Calculated formation energy and density of crystals of space group P2_1/m that contain platinum

The following table summarizes the formation energy and density of 15 crystals of space group P2_1/m that contain platinum, as calculated with VASP 6.6.1 at the PBEsol level.

| crystal | formation energy (eV/atom) | density (g/cm³) |
|---|---|---|
| Cu2Pt | -0.1131 | 14.0 |
| CoPtB2 | -0.1534 | 12.5 |
| LiPdPt3 | -0.2790 | 16.2 |
| PtTeSe | -0.3988 | 10.1 |
| PdPt2Si | -0.4007 | 13.8 |
| NiPtGe2 | -0.4480 | 11.3 |
| NiPtSiGe | -0.5534 | 10.4 |
| Pt2SiGe | -0.6248 | 13.1 |
| PtIrSiGe | -0.6287 | 13.3 |
| CoNi2PtSi4 | -0.6396 | 8.0 |
| NiPt3Si4 | -0.6968 | 11.1 |
| CoPt3Si4 | -0.7342 | 11.2 |
| Ta2NiPtSi2 | -0.7687 | 13.3 |
| HfPt2Si | -0.8739 | 14.9 |
| Hf2NiPtSi2 | -1.0654 | 12.3 |

For the crystals in the table, the formation energy gives no clear indication of the density. Averaged over the 10 crystals that contain silicon, the formation energy is -0.6986 eV/atom. For the rest of the table, the average is -0.2785 eV/atom. A similar formation energy does not imply a similar density, as shown by PtTeSe (-0.3988 eV/atom, 10.1 g/cm³) and PdPt2Si (-0.4007 eV/atom, 13.8 g/cm³).